Crystals of space group I4/mmm: density of states near the Fermi level, Fermi velocity and volume per atom

The table below lists the density of states near the Fermi level, Fermi velocity and volume per atom of 14 crystals of space group I4/mmm, calculated with PBEsol in VASP 6.6.1.

| crystal | DOS within 0.2 eV of the Fermi level (states/eV per atom) | mean Fermi velocity (×10⁵ m/s) | volume per atom (Å³) |
|---|---|---|---|
| Ag3Sn | 0.28 | 9.351 | 18.203 |
| Al3Sn | 0.44 | 13.244 | 19.053 |
| CaN2 | 0.43 | 5.652 | 12.418 |
| Co2Ag | 0.81 | 3.590 | 12.581 |
| FeCo2 | 0.81 | 3.656 | 10.662 |
| Co3Ni | 1.03 | 3.051 | 10.373 |
| NaIn2 | 0.32 | 9.167 | 25.534 |
| NiW2 | 1.34 | 2.123 | 14.146 |
| Cr2Al | 0.85 | 2.694 | 12.197 |
| InPb2 | 0.53 | 11.892 | 28.627 |
| Pt3W | 0.69 | 4.204 | 14.990 |
| Na3Hg | 0.42 | 7.994 | 27.354 |
| TaGa2Ni | 1.15 | 2.275 | 14.378 |
| Hf2Ag | 0.42 | 4.717 | 19.828 |

There was a general trend in the table for the Fermi velocity to be higher when the volume per atom was larger. Comparing NiW2 with FeCo2 gave an exception. NiW2 had a larger volume per atom, 14.146 Å³ against 10.662 Å³, and still a Fermi velocity that was lower, 2.123 ×10⁵ m/s against 3.656 ×10⁵ m/s. Another case that did not fit was Na3Hg compared with Al3Sn. With 27.354 Å³, Na3Hg had the larger volume per atom of the two (Al3Sn: 19.053 Å³). Its Fermi velocity, however, was lower, with 7.994 ×10⁵ m/s for Na3Hg and 13.244 ×10⁵ m/s for Al3Sn. For the 3 crystals that contain cobalt, the mean volume per atom came to 11.205 Å³, compared with 18.793 Å³ for the others.